Band gap and mean nearest-neighbour distance of crystals that contain potassium

Each of the 7 crystals that contain potassium in the table has its band gap and mean nearest-neighbour distance listed, as calculated with PBEsol in VASP.

| crystal | structure | band gap (eV) | mean nearest-neighbour distance (Å) |
|---|---|---|---|
| Rb3KHg2O4 | Amm2 | 2.103 | 2.2745 |
| RbK2Nb3O9 | P3m1 | 2.202 | 2.0730 |
| KGdS2 | R-3m | 1.804 | 2.8636 |
| KSrZrNbO6 | P4_2/mmc | 2.308 | 2.1684 |
| K2IClO6 | Pm | 3.750 | 1.8809 |
| KCrBr3 | cubic perovskite | 0.000 | 2.7993 |
| K2TeOF4 | Cmcm | 4.858 | 2.1773 |

No crystal here exceeds the mean nearest-neighbour distance of KGdS2, which is 2.8636 Å, and none falls below that of K2IClO6, which is 1.8809 Å. In most pairs, the crystal with the larger mean nearest-neighbour distance has the smaller band gap. K2TeOF4 and RbK2Nb3O9 go against this. The mean nearest-neighbour distance is 2.1773 Å for K2TeOF4 and 2.0730 Å for RbK2Nb3O9, while the band gap is 4.858 eV for K2TeOF4 and 2.202 eV for RbK2Nb3O9, so K2TeOF4 has the larger band gap despite its larger mean nearest-neighbour distance. With a mean nearest-neighbour distance of 2.1684 Å for KSrZrNbO6 and 2.1773 Å for K2TeOF4, the two are close in mean nearest-neighbour distance. Their band gaps, 2.308 eV and 4.858 eV, are clearly apart.